## Work function, density of states near the Fermi level and net spin moment per atom of films that contain iron from calculation

The following table reports calculated work function, density of states near the Fermi level and net spin moment per atom for 15 films that contain iron, obtained with PBE in VASP. Prior to these calculations, the crystal structures were relaxed with PBEsol.

| crystal | crystal structure | film | work function (eV) | DOS within 0.2 eV of the Fermi level (states/eV per atom) | net moment per atom (μB) |
|---|---|---|---|---|---|
| FeOsMoB4(001) | – | 12 Å, Os at the surface | 5.19 | 0.473 | 0.08 |
| FeB(001) | Pnma | 5.9 Å | 4.70 | 0.607 | 0.87 |
| KFe2As2(101) | I4/mmm | 3.6 Å | 4.32 | 0.625 | 0.87 |
| Fe2Ni3PdB3(010) | – | 8 Å, Pd at the surface | 4.43 | 0.677 | 0.44 |
| AlFeCo2(110) | Heusler | 8.0 Å | 4.73 | 0.700 | 1.18 |
| FeF2(001) | rutile | 4.2 Å | 4.20 | 0.711 | 1.33 |
| CrFe2MoSi4(001) | – | 9 Å, Cr at the surface | 4.10 | 0.724 | 0.61 |
| Fe3Co5Pt2(110) | – | 10 Å, Pt at the surface | 5.36 | 0.890 | 1.74 |
| Ga2Fe3Ru3(110) | – | 8 Å, Ru at the surface | 4.67 | 0.986 | 0.89 |
| Fe2RuPb(110) | Heusler | 4.3 Å | 4.24 | 1.015 | 1.50 |
| FeNi(11-20) | R-3m | 7.4 Å | 4.24 | 1.030 | 1.69 |
| FePt(110) | P4/mmm | 7.6 Å | 4.97 | 1.098 | 1.69 |
| Fe3Ni2(10-11) | R-3m | 9.9 Å | 4.53 | 1.178 | 1.87 |
| FeCoRu(010) | – | 8 Å, Ru at the surface | 4.93 | 1.254 | 1.39 |
| FeCo(111) | – | 8 Å, Co at the surface | 5.19 | 1.653 | 1.64 |

The net spin moment per atom ranges from 0.08 μB for FeOsMoB4(001) to 1.87 μB for Fe3Ni2(10-11). A higher density of states near the Fermi level is, for most of the crystals, accompanied by a larger net spin moment per atom. Comparing FeCoRu(010) and Fe3Co5Pt2(110) shows a deviation from this behaviour, since FeCoRu(010) combines a higher density of states near the Fermi level (1.254 states/eV per atom against 0.890 states/eV per atom) with a net spin moment per atom that is smaller (1.39 μB against 1.74 μB).